For 13 crystals of space group R3 that contain oxygen, the band gaps were calculated with r2SCAN using GPAW 26.7.0, and the table gives the results. The mean atomic mass comes from the chemical formula, not from the calculations.

\begin{tabular}{lrr}
\hline
crystal & mean atomic mass (u) & band gap (eV) \\
\hline
Hf2ZnCuO6 & 58 & 0.0 \\
AlRu2BiO6 & 53 & 0.0 \\
CsCdAs3O6 & 51 & 3.0 \\
InCuSn2O6 & 51 & 0.0 \\
Zn2CdO3 & 49 & 0.6 \\
TaV2MoO6 & 47 & 0.0 \\
LuAl2InO6 & 44 & 3.5 \\
InCuGe2O6 & 42 & 0.0 \\
Mg2GeSnO6 & 34 & 3.3 \\
InCuSi2O6 & 33 & 0.6 \\
MgTi2ZnO6 & 28 & 3.7 \\
Mg2ZrSiO6 & 26 & 5.3 \\
Mg2TiSiO6 & 22 & 3.9 \\
\hline
\end{tabular}

Averaged over the 4 crystals that contain magnesium, the band gap is 4.0 eV, against 0.9 eV for the rest. In most pairs, the crystal with the higher mean atomic mass has the smaller band gap. Compare CsCdAs3O6 with InCuGe2O6: the mean atomic mass is 51 u against 42 u, while the band gap is 3.0 eV against 0.0 eV, so CsCdAs3O6 has the larger band gap despite the higher mean atomic mass.